Films with (010) faces, density of states near the Fermi level, mean nearest-neighbour distance and work function

The table holds the density of states near the Fermi level, mean nearest-neighbour distance and work function of 9 films with (010) faces. All values are my own calculations with r2SCAN, run in the unnamed plane-wave code.

| crystal | crystal structure | film | DOS within 0.2 eV of the Fermi level (states/eV per atom) | mean nearest-neighbour distance (Å) | work function (eV) |
|---|---|---|---|---|---|
| Sc6As2S(010) | C2/m | 5.6 Å | 1.022 | 2.6225 | 3.423 |
| CaGaPt(010) | Pnma | 8.8 Å | 0.536 | 2.6567 | 3.564 |
| Y2AlRe2Sb(010) | Amm2 | 4.2 Å | 0.748 | 2.6755 | 3.720 |
| Ta3WMo2(010) | Amm2 | 6.4 Å | 1.096 | 2.5723 | 3.913 |
| TiSi(010) | Pnma | 9.1 Å | 0.510 | 2.4496 | 3.937 |
| Lu2AlGaB8(010) | Amm2 | 4.6 Å | 0.366 | 1.9512 | 4.091 |
| Ni3Sn3Bi(010) | Cm | 10.2 Å | 0.552 | 2.5727 | 4.468 |
| Pd5PtSi3(010) | Amm2 | 22.2 Å | 0.200 | 2.4269 | 4.678 |
| NiPdSiGe(010) | Pmn2_1 | 10.9 Å | 0.385 | 2.3771 | 4.697 |

As a rule, a larger work function goes with a smaller mean nearest-neighbour distance in this table. An exception I find is Y2AlRe2Sb(010), whose work function (3.720 eV) is larger than that of Sc6As2S(010) (3.423 eV) while its mean nearest-neighbour distance (2.6755 Å) is larger than that of Sc6As2S(010) (2.6225 Å). In this set the mean nearest-neighbour distance is smallest for Lu2AlGaB8(010) (1.9512 Å) and largest for Y2AlRe2Sb(010) (2.6755 Å).